For 15 crystals of space group R-3m, the densities of states near the Fermi level were calculated with PBE. The program used was CP2K. The table below shows the results. The crystal structures were relaxed beforehand with a different method, PBEsol. The mean atomic mass in the table is not a result of the calculations. It follows directly from the chemical formula.

| crystal | mean atomic mass (u) | DOS within 0.2 eV of the Fermi level (states/eV per atom) |
|---|---|---|
| HgPt6Sn | 186 | 0.526 |
| Pd2Pt3 | 160 | 1.783 |
| IrRu | 147 | 0.880 |
| W2Mo5 | 121 | 0.547 |
| Ta4NbC5 | 88 | 0.340 |
| NiRu | 80 | 1.296 |
| NiCu2Ag | 73 | 0.547 |
| HfTiCN | 63 | 0.311 |
| InFe2Co4Si | 61 | 0.417 |
| HfTiS4 | 59 | 0.397 |
| CoRuSi4 | 45 | 0.355 |
| Ti4WC5 | 44 | 0.240 |
| CoCuSi4 | 39 | 0.274 |
| Ti5Al2C3 | 33 | 0.327 |
| MgAl7 | 27 | 0.372 |

The table shows a tendency for the density of states near the Fermi level to increase with the mean atomic mass. Some crystals do not fit this tendency. Compare HgPt6Sn and NiRu. HgPt6Sn has the higher mean atomic mass, 186 u against 80 u. Its density of states near the Fermi level, however, is lower: 0.526 states/eV per atom against 1.296 states/eV per atom. The density of states near the Fermi level is highest for Pd2Pt3, at 1.783 states/eV per atom, and lowest for Ti4WC5, at 0.240 states/eV per atom.